## Formation energy and band gap for crystals of space group P-43m

Below are formation energy and band gap for 8 crystals of space group P-43m. The values were computed with PBE, using GPAW. Mean atomic mass: from the formula, not from the calculations.

| crystal | formation energy (eV/atom) | mean atomic mass (u) | band gap (eV) |
|---|---|---|---|
| Zr4GeC3 | −0.127 | 59.19 | 0.000 |
| GaCuSi | 0.094 | 53.78 | 0.000 |
| GePb4C3 | 1.250 | 117.18 | 0.000 |
| V4GaNi4Si3 | −0.302 | 49.38 | 0.000 |
| Si5Sn3 | 0.141 | 62.07 | 0.391 |
| Y3ZnTlAs4 | −0.775 | 92.91 | 0.990 |
| Na3SrYSe4 | −1.270 | 62.38 | 2.400 |
| ScB3N4 | −0.596 | 16.68 | 2.919 |

The 3 crystals that contain silicon have a mean band gap of 0.130 eV, the others one of 1.262 eV. In most cases, the larger the band gap, the lower the formation energy. One exception: Si5Sn3, with band gap 0.391 eV, has a formation energy of 0.141 eV/atom, while V4GaNi4Si3, with band gap 0.000 eV, has −0.302 eV/atom. So Si5Sn3 has the larger band gap but its formation energy is higher.